We calculated the density, density of states near the Fermi level and formation energy of 15 crystals that contain lithium using r2SCAN as implemented in the unnamed code. The table below collects the values. The column of mean atomic masses derived from the formulas, not from the calculations.

```
crystal   structure  density (g/cm³)  DOS within 0.2 eV of the Fermi level (states/eV per atom)  mean atomic mass (u)  formation energy (eV/atom)
CaLiY6        P-6m2             3.66                                                        2.0                    73                        0.19
LiScTa     P6_3/mmc             6.92                                                        1.2                    78                        0.42
CaLiGa        P-6m2             2.78                                                        0.7                    39                       -0.29
LiZrNbAu       Pmm2             9.06                                                        0.7                    97                       -0.03
Li5Zr2         R-3m             2.57                                                        0.6                    31                        0.39
LiSc2Rh     Heusler             4.73                                                        0.6                    50                       -0.57
LiHf2        I4/mmm             9.64                                                        0.5                   121                        0.17
LiMg2P2      I4/mmm             1.97                                                        0.4                    23                       -0.45
LiIn2Rh     Heusler             8.35                                                        0.4                    85                       -0.50
LiAuGe     P6_3/mmc             9.22                                                        0.3                    92                       -0.35
Li3In2         R-3m             4.39                                                        0.2                    50                       -0.37
Li2MgSb      P4/mmm             3.40                                                        0.2                    40                       -0.48
LiMgSb       P4/nmm             3.93                                                        0.1                    51                       -0.60
Li2AuBi       F-43m             9.10                                                        0.1                   105                       -0.47
Li2PdH2      I4/mmm             4.15                                                        0.1                    24                       -0.47
```

At one end of the range was LiScTa, with a formation energy of 0.42 eV/atom. At the other was LiMgSb, with -0.60 eV/atom. Where the formation energy was higher, the density of states near the Fermi level was usually higher too. The tendency did not hold for Li3In2 and LiSc2Rh. Although Li3In2 had the higher formation energy, -0.37 eV/atom against -0.57 eV/atom, its density of states near the Fermi level was lower (0.2 states/eV per atom against 0.6 states/eV per atom). The mean formation energy was -0.51 eV/atom for the 3 crystals that contain magnesium and -0.16 eV/atom for the remainder.